Calculations with mBJ in VASP 6.6.1 were carried out for 9 crystals that contain calcium. The table gives the resulting minimum direct gap and effective electron mass. The geometries were not relaxed in these calculations but taken from an earlier relaxation with PBEsol. The column for mean atomic mass requires no calculation of the kind described above. It is determined by the formula.

| crystal | structure | minimum direct gap (eV) | electron mass (mₑ) | mean atomic mass (u) |
|---|---|---|---|---|
| CaZn2SeS2 | P3m1 | 3.3 | 0.279 | 52 |
| Ca4Te3Se | Pm-3m | 2.2 | 0.400 | 78 |
| Na2CaSe2 | Ibam | 4.1 | 0.422 | 49 |
| CaC2 | I4/mmm | 3.2 | 0.492 | 21 |
| CaSb2O6 | P-31m | 4.8 | 0.570 | 42 |
| SrCaZr2O6 | P4/mmm | 4.7 | 0.605 | 41 |
| Ca2TiSnO6 | P4/mmm | 3.6 | 0.882 | 34 |
| Rb3Ca2Cl7 | I4/mmm | 6.8 | 1.003 | 49 |
| K3Ca2Cl7 | I4/mmm | 6.8 | 1.021 | 37 |

There is a general tendency for the effective electron mass to be larger in crystals whose minimum direct gap is larger. Comparing CaSb2O6 with Ca2TiSnO6 gives a counterexample. The minimum direct gap is larger for CaSb2O6 (4.8 eV against 3.6 eV), while the effective electron mass is smaller (0.570 mₑ against 0.882 mₑ). Of the crystals in the table, 3 contain selenium. Their mean minimum direct gap is 3.2 eV, while that of the other crystals is 5.0 eV.